This entry collects minimum direct gap, effective hole mass and effective electron mass for 7 crystals of three elements. The values come from PBE+D2 calculations carried out in Quantum ESPRESSO. Before these calculations, the structures had been relaxed using PBE+D3(BJ). The mean atomic mass given for each crystal follows from its formula alone.

```
crystal,minimum direct gap (eV),mean atomic mass (u),hole mass (mₑ),electron mass (mₑ)
Al4Se3S (P3m1),2.2,47.1,0.5,0.765
SiAsCl (Ima2),1.1,46.2,1.6,0.618
MgSn3O4 (Pmm2),1.8,55.6,0.7,0.408
Ga4Se3S (P3m1),0.9,68.5,0.3,0.136
In2SeS (P-3m1),0.6,85.2,0.2,0.101
In4Se3S (P3m1),0.4,91.0,0.1,0.082
GaInSe2 (R3m),0.3,85.6,0.1,0.073
```

The minimum direct gap ranges from 0.3 eV for GaInSe2 to 2.2 eV for Al4Se3S. Crystals with a larger effective electron mass generally have a larger minimum direct gap as well, though not without exception. Compare SiAsCl and MgSn3O4: the effective electron mass is larger for SiAsCl (0.618 mₑ as opposed to 0.408 mₑ), yet the minimum direct gap of SiAsCl is smaller, at 1.1 eV against 1.8 eV.